### Computed volume per atom, formation energy and minimum direct gap, crystals of space group P-4m2

For 9 crystals of space group P-4m2 I calculated the volume per atom, formation energy and minimum direct gap with PBEsol, using CP2K. The results are in the table. I did not calculate the mean atomic mass. It is fixed by the formula of each crystal.

\begin{tabular}{lrrrr}
\hline
crystal & volume per atom (Å³) & formation energy (eV/atom) & minimum direct gap (eV) & mean atomic mass (u) \\
\hline
TaAlO4 & 9.72 & -2.852 & 3.12 & 45.32 \\
LaTaO4 & 12.34 & -2.979 & 2.58 & 63.98 \\
HfTiO4 & 10.18 & -3.323 & 2.40 & 48.39 \\
NbInO4 & 11.27 & -2.178 & 2.25 & 45.29 \\
YGaN2 & 14.62 & -0.895 & 1.66 & 46.66 \\
Ga4AsP3 & 21.04 & -0.400 & 1.21 & 55.84 \\
Cs2K3AgTeO2 & 33.67 & -0.967 & 1.16 & 72.29 \\
B2SbAs & 15.98 & 0.284 & 0.78 & 54.58 \\
Al2SbAs & 26.68 & -0.236 & 0.68 & 62.66 \\
\hline
\end{tabular}

As a rule in this table, a larger minimum direct gap goes together with a smaller volume per atom. An exception is LaTaO4: its minimum direct gap is larger than that of HfTiO4 (2.58 eV against 2.40 eV), yet its volume per atom is larger (12.34 Å³ against 10.18 Å³).